Calculations with PBE in GPAW 26.7.0 gave the band gap and mean nearest-neighbour distance shown here. The table contains 10 sheets that contain germanium.

| crystal | band gap (eV) | mean nearest-neighbour distance (Å) |
|---|---|---|
| Ge3Sn4PbSe8 | 1.121 | 2.6577 |
| ZnGeCl6 | 2.526 | 2.3525 |
| Ge3TeS5 | 0.000 | 2.4443 |
| ZnGeI6 | 0.404 | 2.8028 |
| GeSnTe2 | 0.853 | 2.8290 |
| Ge2Sn2Te3SeS4 | 0.000 | 2.6038 |
| ZnGeBr6 | 1.450 | 2.5394 |
| GaGeSbTe4 | 0.000 | 2.9134 |
| HfGeSe3S | 0.000 | 2.5734 |
| Hf3GeSe6S2 | 0.000 | 2.6037 |

The 3 crystals that contain zinc have a mean band gap of 1.460 eV. The other crystals have a mean of 0.282 eV. In this table, the band gap does not follow the mean nearest-neighbour distance in any clear way.